### Table of minimum direct gaps for crystals that contain iodine

Listed here are 6 crystals that contain iodine with their minimum direct gaps. These are calculated values, obtained with RPBE+D3 in GPAW, not measurements. Before these calculations, the structures had been relaxed with another method, PBEsol. Unlike the other columns, the mean atomic mass was not calculated but simply taken from the formula.

\begin{tabular}{lrrr}
\hline
crystal & structure & minimum direct gap (eV) & mean atomic mass (u) \\
\hline
Rb3I2Br & P4/mmm & 4.00 & 98 \\
SICl & R-3 & 1.51 & 65 \\
IClO & R-3 & 1.48 & 59 \\
KSr2AsI2 & P-6m2 & 1.26 & 91 \\
Ag2IBr & R3m & 1.25 & 106 \\
SeICl & R-3 & 1.23 & 80 \\
\hline
\end{tabular}

The minimum direct gap ranges from 1.23 eV for SeICl to 4.00 eV for Rb3I2Br. Sorting the table by the mean atomic mass leaves the minimum direct gap without any clear pattern.